# Density of states near the Fermi level and Fermi velocity: values for crystals of the Cu3Au type

The following entries cover 17 crystals of the Cu3Au type. Their density of states near the Fermi level and Fermi velocity are calculated values, obtained with WC in FLEUR MaX-R8.1. The geometries were taken from an earlier relaxation with PBEsol. The column of mean atomic mass is fixed by the formula of each crystal and is not a computed result.

\begin{tabular}{lrrr}
\hline
crystal & DOS within 0.2 eV of the Fermi level (states/eV per atom) & mean Fermi velocity (×10⁵ m/s) & mean atomic mass (u) \\
\hline
CdAg3 & 0.267 & 12.748 & 109 \\
InAg3 & 0.291 & 12.448 & 110 \\
AlAg3 & 0.291 & 12.048 & 88 \\
LiAl3 & 0.322 & 11.551 & 22 \\
LuAl3 & 0.331 & 7.489 & 64 \\
AgW3 & 0.555 & 6.337 & 165 \\
NiW3 & 0.766 & 5.491 & 153 \\
HfRh3 & 0.894 & 4.305 & 122 \\
GdPt3 & 0.666 & 4.176 & 186 \\
AlPd3 & 0.797 & 3.550 & 87 \\
MnPd3 & 0.980 & 3.305 & 94 \\
Co3Pd & 1.115 & 3.238 & 71 \\
Fe3Pt & 1.199 & 3.119 & 91 \\
Ni3Pd & 1.611 & 2.639 & 71 \\
Fe3Sn & 0.861 & 2.407 & 72 \\
Mn3Ge & 1.107 & 1.845 & 59 \\
PrPt3 & 2.011 & 1.148 & 182 \\
\hline
\end{tabular}

The density of states near the Fermi level is highest for PrPt3 and lowest for CdAg3, the two values being 2.011 states/eV per atom and 0.267 states/eV per atom. A higher Fermi velocity generally goes with a lower density of states near the Fermi level in this table, with some exceptions. The tendency does not hold for Co3Pd and Fe3Sn. With a Fermi velocity of 3.238 ×10⁵ m/s, Co3Pd exceeds Fe3Sn (2.407 ×10⁵ m/s), while its density of states near the Fermi level of 1.115 states/eV per atom is higher than the 0.861 states/eV per atom of Fe3Sn. A mean density of states near the Fermi level of 0.351 states/eV per atom is found for the 4 crystals that contain silver, and one of 0.974 states/eV per atom for the remainder.